The table below lists the outward shift of the neighbours and maximum shift of a host atom of 9 point defects in crystals that contain silicon, all calculated with CHGNet 0.3.0 in the chgnet package.

| crystal | crystal structure | defect | mean outward shift of neighbours (Å) | max. shift of a host atom (Å) |
|---|---|---|---|---|
| Si | R-3m | Si vacancy, +1% biaxial strain in the (111) plane, cell of 31 atoms | 0.1 | 0.1 |
| CrSi2 | P6_222 | Cr vacancy, cell of 26 atoms | 0.0 | 0.1 |
| Si3Ge3N8 | Pm | Ge vacancy (site 2 of 3), cell of 27 atoms | 0.0 | 0.2 |
| Si2Sn | Pm | Si vacancy (site 3 of 8), cell of 23 atoms | -0.1 | 0.2 |
| Si5Sn | Fmm2 | Si-on-Sn antisite (site 2 of 2), cell of 36 atoms | -0.2 | 0.2 |
| WMoSi3Ge | P4mm | W-on-Ge antisite, cell of 24 atoms | 0.0 | 0.2 |
| Pt2Si3Sn2C3 | P3m1 | C vacancy (next to 1 Si), cell of 39 atoms | 0.2 | 0.2 |
| Si4SnC5 | P3m1 | Si vacancy (site 2 of 4), cell of 29 atoms | 0.3 | 0.3 |
| Si2SnC3 | I-4m2 | C-on-Sn antisite, cell of 30 atoms | -0.6 | 0.6 |

No crystal here has an outward shift of the neighbours above that of the Si vacancy in Si4SnC5, 0.3 Å, and none falls below that of the C-on-Sn antisite in Si2SnC3, -0.6 Å. This set of crystals reveals no clear connection between the outward shift of the neighbours and the maximum shift of a host atom.